The values in this table are maximum zone-centre phonon frequency without LO shift and mean nearest-neighbour distance for 7 crystals that contain nickel, calculated in LAMMPS at the EAM level. The mean atomic mass column comes from the chemical formula alone, not from the calculations.

```
crystal       structure  max. phonon at Γ, no LO shift (cm⁻¹)  mean nearest-neighbour distance (Å)  mean atomic mass (u)
NiPd3        Cu3Au type                                   228                                 2.71                  94.5
CoNi2Pd            C2/m                                   284                                 2.53                  70.7
Ni3Au              Pmmm                                   260                                 2.53                  93.3
Ni3Pd        Cu3Au type                                   280                                 2.57                  70.6
Co2Ni2Cu           Immm                                   300                                 2.49                  59.8
Fe3Ni3Pt2          P4mm                                   280                                 2.53                  91.7
Co2Ni3Pd2Pt        Pmm2                                   270                                 2.55                  87.7
```

Crystals with a higher maximum zone-centre phonon frequency without LO shift tend to have a lower mean atomic mass, though this is a tendency rather than a strict rule. CoNi2Pd and Ni3Pd are a case where the trend breaks. Although CoNi2Pd has the higher maximum zone-centre phonon frequency without LO shift, at 284 cm⁻¹ versus 280 cm⁻¹, its mean atomic mass is higher, at 70.7 u versus 70.6 u.